Values of elastic constant C44 and minimum optical phonon frequency for a set of crystals that contain nickel

Each row of the table is one of 16 crystals that contain nickel. The elastic constant C44 and minimum optical phonon frequency are given for each. The calculations used PET-OMat-S and were run in UPET.

```json
[
  {"crystal": "NiPdTeSe (P3m1)", "C44 (GPa)": 13.13, "min. optical phonon at Γ (cm⁻¹)": 81.63},
  {"crystal": "NiPd2WSi2 (P3m1)", "C44 (GPa)": 19.14, "min. optical phonon at Γ (cm⁻¹)": 94.30},
  {"crystal": "Ni3NCl3 (Pm-3m)", "C44 (GPa)": 34.13, "min. optical phonon at Γ (cm⁻¹)": -194.53},
  {"crystal": "NiMo2 (I4/mmm)", "C44 (GPa)": 40.15, "min. optical phonon at Γ (cm⁻¹)": 125.17},
  {"crystal": "In3NiPd (P3m1)", "C44 (GPa)": 41.98, "min. optical phonon at Γ (cm⁻¹)": 88.04},
  {"crystal": "Ga2NiPt (P4/mmm)", "C44 (GPa)": 48.18, "min. optical phonon at Γ (cm⁻¹)": 60.73},
  {"crystal": "CaCoNiGe2 (I-4m2)", "C44 (GPa)": 54.24, "min. optical phonon at Γ (cm⁻¹)": 114.97},
  {"crystal": "Co2Ni3Cu2 (R3m)", "C44 (GPa)": 65.12, "min. optical phonon at Γ (cm⁻¹)": 59.14},
  {"crystal": "Ni2PdPt (R3m)", "C44 (GPa)": 68.60, "min. optical phonon at Γ (cm⁻¹)": 67.70},
  {"crystal": "Ni2Pd (P-3m1)", "C44 (GPa)": 70.96, "min. optical phonon at Γ (cm⁻¹)": 96.17},
  {"crystal": "FeNiIr2 (P-6m2)", "C44 (GPa)": 87.43, "min. optical phonon at Γ (cm⁻¹)": 82.81},
  {"crystal": "CrFe2Ni (P4mm)", "C44 (GPa)": 90.58, "min. optical phonon at Γ (cm⁻¹)": 133.09},
  {"crystal": "NiCuIrRu (F-43m)", "C44 (GPa)": 106.75, "min. optical phonon at Γ (cm⁻¹)": 139.81},
  {"crystal": "MnFe4Ni3Pt2 (P4mm)", "C44 (GPa)": 116.05, "min. optical phonon at Γ (cm⁻¹)": 54.91},
  {"crystal": "FeCoNi6 (Fm-3m)", "C44 (GPa)": 131.12, "min. optical phonon at Γ (cm⁻¹)": 130.24},
  {"crystal": "Al3Ni4Pt (Im-3m)", "C44 (GPa)": 141.46, "min. optical phonon at Γ (cm⁻¹)": -74.76}
]
```

Now compare minimum optical phonon frequency and elastic constant C44. In this table there is no clear relation between them.

If a phonon frequency here is negative, treat it as imaginary. Imaginary frequencies show that the structure cannot stay stable in the form given. A word of caution. These calculations do not show whether a crystal can be made. Some of the crystals here exist only on paper.